**Results for crystals that contain copper: formation energy, mean nearest-neighbour distance and density**

The following table gives 15 crystals that contain copper together with their formation energy, mean nearest-neighbour distance and density, as obtained from PET-MAD-S 1.6 calculations run in UPET 0.3.1. The mean atomic mass, by contrast, is not a result of the calculations. It can be found from the formula.

| crystal | structure | formation energy (eV/atom) | mean atomic mass (u) | mean nearest-neighbour distance (Å) | density (g/cm³) |
|---|---|---|---|---|---|
| SrCaCu2Sb2 | P-3m1 | -0.82 | 83 | 2.831 | 5.6 |
| Li2CuSn | F-43m | -0.34 | 49 | 2.705 | 5.3 |
| CuAuPt2 | Heusler | 0.08 | 163 | 2.705 | 17.7 |
| In2Cu | C2/m | 0.08 | 98 | 2.678 | 7.9 |
| Cu2AgSn | P3m1 | 0.13 | 88 | 2.654 | 9.3 |
| BaCu2As2 | I4/mmm | -0.63 | 83 | 2.634 | 6.6 |
| Cu2HgSiTe4 | I-42m | -0.16 | 108 | 2.596 | 6.4 |
| Mg3Cu5 | Amm2 | -0.02 | 49 | 2.578 | 5.7 |
| NaY2CuS4 | Cmcm | -1.91 | 49 | 2.556 | 3.8 |
| Al2Cu | P4/mmm | -0.03 | 39 | 2.491 | 4.1 |
| In5CuS8 | F-43m | -0.76 | 64 | 2.471 | 4.8 |
| MgCuSe2 | P3m1 | -0.73 | 61 | 2.439 | 4.4 |
| ZnCu5BiAsP2 | Amm2 | 0.15 | 73 | 2.414 | 7.5 |
| ZnCu2SnSe2S2 | P-4 | -0.54 | 67 | 2.360 | 5.2 |
| Cu3SbS4 | I-42m | -0.33 | 55 | 2.307 | 4.7 |

ZnCu5BiAsP2 stands out with the highest formation energy in the table (0.15 eV/atom), while the lowest formation energy belongs to NaY2CuS4 (-1.91 eV/atom). As a rule, though not without exceptions, the crystals whose density is higher also have a higher formation energy.

Look at SrCaCu2Sb2 and Al2Cu to see that the rule is not strict: SrCaCu2Sb2 has a higher density (5.6 g/cm³ against 4.1 g/cm³), but a lower formation energy (-0.82 eV/atom against -0.03 eV/atom). Averaged over the 4 crystals that contain sulfur, the formation energy is -0.89 eV/atom. For the remaining crystals the average is -0.21 eV/atom. Whether all of these crystals can be made is not something these calculations can answer. Some of them exist only on paper.